### Table of band gap, transverse speed of sound and Poisson's ratio for crystals that contain potassium

Listed in this table are 10 crystals that contain potassium, together with their band gap, transverse speed of sound and Poisson's ratio. All values were calculated with PBEsol using VASP 6.6.1.

```
crystal            structure  band gap (eV)  transverse speed of sound (km/s)  Poisson's ratio
K2PdO2                  Immm          1.335                              1.85             0.38
KHgAs3O6                  R3          1.479                              1.36             0.37
KCuO                  I4/mmm          1.222                              2.08             0.31
K3AgCl4                Pm-3m          1.754                              1.97             0.31
CsKBr2                P4/mmm          4.057                              1.40             0.29
K3NaTeSeO6                P3          3.836                              1.95             0.29
CsKCl2                P4/mmm          4.566                              1.67             0.29
K6SeS2                I4/mmm          2.232                              2.17             0.29
K4I3F                  Pm-3m          3.732                              1.54             0.28
KMgCl3      cubic perovskite          4.369                              2.94             0.26
```

Crystals with a higher Poisson's ratio tend, on the whole, to have a smaller band gap. An exception is found in CsKCl2 and K4I3F. The Poisson's ratio of CsKCl2 is higher (0.29 against 0.28), but its band gap, at 4.566 eV, is larger than that of K4I3F, at 3.732 eV.